# Table of outward shift of the neighbours, defect formation energy and maximum shift of a host atom for point defects in crystals that contain palladium

The table below lists the outward shift of the neighbours, defect formation energy and maximum shift of a host atom of 10 point defects in crystals that contain palladium, all calculated with r2SCAN in the unnamed code.

```
crystal   crystal structure                                                       defect  mean outward shift of neighbours (Å)  defect formation energy (eV)  max. shift of a host atom (Å)
Pd5PtSi3               Amm2  Pt-on-Si antisite (next to 7 Pd and 2 Pt), cell of 36 atoms                                  0.13                           3.6                           0.46
MnPd5Si              P4/mmm                          Mn-on-Si antisite, cell of 28 atoms                                  0.07                           2.5                           0.07
PdSnS                Pca2_1                          Sn-on-Pd antisite, cell of 24 atoms                                  0.13                           2.0                           0.21
Mg2Pd3Si               R-3m                          Pd-on-Si antisite, cell of 24 atoms                                  0.15                           1.8                           0.20
TlPd3                I4/mmm            Tl-on-Pd antisite (site 3 of 3), cell of 32 atoms                                  0.04                           1.5                           0.15
LuInPd                P-62m         Pd vacancy (next to 6 In and 3 Lu), cell of 26 atoms                                 -0.09                           1.5                           0.31
PdPtGe                   Pm                   Pt vacancy (site 2 of 3), cell of 26 atoms                                 -0.08                           0.9                           0.30
BaPd2As2             P4/mmm                                 Pd vacancy, cell of 29 atoms                                 -0.03                           0.8                           0.06
NbCuPd6              P4/mmm                          Pd-on-Cu antisite, cell of 32 atoms                                  0.02                           0.2                           0.03
LaScPd6              P4/mmm                          Sc-on-La antisite, cell of 32 atoms                                 -0.08                          -0.1                           0.10
```

The outward shift of the neighbours spans the range from -0.09 Å for the Pd vacancy in LuInPd to 0.15 Å for the Pd-on-Si antisite in Mg2Pd3Si. There is a tendency in the table: a larger outward shift of the neighbours mostly comes with a higher defect formation energy. An example that breaks the trend is the Pd-on-Cu antisite in NbCuPd6, which has a larger outward shift of the neighbours than the Pd vacancy in LuInPd (0.02 Å and -0.09 Å) but a defect formation energy that is lower (0.2 eV and 1.5 eV). Of the crystals in the table, 3 contain silicon. Their mean outward shift of the neighbours is 0.12 Å, while the others have a mean of -0.01 Å.

The defect energies are for neutral defects, with atoms exchanged with the pure elements.